**Films that contain chromium: density of states near the Fermi level and maximum atomic spin moment**

For 7 films that contain chromium we tabulate the density of states near the Fermi level and maximum atomic spin moment. These are computed results, obtained with PBEsol using CP2K 2026.2. The geometries used here come from an earlier relaxation with PBE.

| crystal | crystal structure | film | DOS within 0.2 eV of the Fermi level (states/eV per atom) | max. spin moment of an atom (μB) |
|---|---|---|---|---|
| Cr3Sb2As(10-10) | – | 10 Å, As at the surface | 0.476 | 3.694 |
| MnCrTe2(11-20) | R3m | 6.6 Å | 0.498 | 4.587 |
| Cr3GeSb2(10-10) | – | 10 Å, Ge at the surface | 0.739 | 3.455 |
| CrFeBP(100) | Pmn2_1 | 3.4 Å | 1.448 | 0.000 |
| CrTe(10-10) | NiAs type | 3.6 Å | 0.362 | 4.379 |
| CrSb(10-10) | – | 10 Å, Sb at the surface | 0.410 | 3.732 |
| Cr3Sb2P(10-10) | – | 10 Å, P at the surface | 0.526 | 3.666 |

As a general trend, a crystal with a larger maximum atomic spin moment tends to have a lower density of states near the Fermi level. The trend does not hold for MnCrTe2(11-20) and CrSb(10-10). Although the maximum atomic spin moment of MnCrTe2(11-20) is larger (4.587 μB against 3.732 μB), its density of states near the Fermi level of 0.498 states/eV per atom is higher than the 0.410 states/eV per atom of CrSb(10-10). For the maximum atomic spin moment, the extremes are MnCrTe2(11-20) (4.587 μB) and CrFeBP(100) (0.000 μB), the former being the largest and the latter the smallest.